**Results for crystals of space group C2: band gaps**

Listed below are the band gaps of 13 crystals of space group C2, as calculated with PBE using GPAW. The geometries were not relaxed in these calculations but had been optimized earlier with LDA. The mean atomic mass is given for reference and is derived from the chemical formula alone.

| crystal | mean atomic mass (u) | band gap (eV) |
|---|---|---|
| Cu2NCl | 44.14 | 0.0 |
| Cu2BrN | 55.25 | 0.0 |
| BiSbTe3 | 142.71 | 0.0 |
| Ta2Nb2Bi3As | 156.20 | 0.0 |
| ScSbTe3 | 109.90 | 0.3 |
| Mg5CdTe6 | 83.29 | 0.4 |
| CdHg5Te6 | 156.75 | 0.4 |
| Cs2GaFeS4 | 64.95 | 0.8 |
| Sc2AlGaIn2N6 | 41.69 | 2.3 |
| SnSiO4 | 35.13 | 3.2 |
| TaGaO4 | 52.44 | 3.4 |
| Li2TaNbO6 | 38.37 | 3.7 |
| Si2CO6 | 18.24 | 6.5 |

When the crystals are divided according to whether they contain oxygen, the mean band gap is 4.2 eV for the 4 that do and 0.5 eV for those that do not. The band gaps and mean atomic masses in the table are broadly anticorrelated: crystals with a larger band gap mostly show a lower mean atomic mass. Counter to this tendency, the mean atomic mass of Mg5CdTe6 (83.29 u) is higher than that of Cu2NCl (44.14 u), even though the band gap of Mg5CdTe6 is larger (0.4 eV vs 0.0 eV).